Comparing lattice parameter a and maximum zone-centre phonon frequency without LO shift across crystals of space group P-3m1 that contain tungsten

Below are 7 crystals of space group P-3m1 that contain tungsten. Their lattice parameter a and maximum zone-centre phonon frequency without LO shift come from calculations with EAM in LAMMPS. The mean atomic mass is not a calculated result. It follows from the formula.

| crystal | a (Å) | max. phonon at Γ, no LO shift (cm⁻¹) | mean atomic mass (u) |
|---|---|---|---|
| TaW2 | 4.537 | 186.31 | 182.9 |
| Ta4W5 | 4.552 | 186.67 | 182.6 |
| Ta2W | 4.605 | 169.68 | 181.9 |
| W2Mo | 4.480 | 243.86 | 154.5 |
| WMo2 | 4.472 | 254.21 | 125.2 |
| Ti4W5 | 4.549 | 297.74 | 123.4 |
| Co2NiW3 | 4.348 | 245.17 | 121.3 |

In the table, the maximum zone-centre phonon frequency without LO shift ranges from 169.68 cm⁻¹ for Ta2W to 297.74 cm⁻¹ for Ti4W5. So Ti4W5 has the highest maximum zone-centre phonon frequency without LO shift and Ta2W the lowest maximum zone-centre phonon frequency without LO shift. The mean atomic mass and the maximum zone-centre phonon frequency without LO shift tend to move in opposite directions. A crystal with a higher mean atomic mass usually has a lower maximum zone-centre phonon frequency without LO shift.

TaW2 and Ta2W go against this trend. The mean atomic mass of TaW2 is higher (182.9 u against 181.9 u). But its maximum zone-centre phonon frequency without LO shift is higher (186.31 cm⁻¹ against 169.68 cm⁻¹). The 3 crystals that contain tantalum have a mean maximum zone-centre phonon frequency without LO shift of 180.89 cm⁻¹. For the rest, the mean is 260.25 cm⁻¹.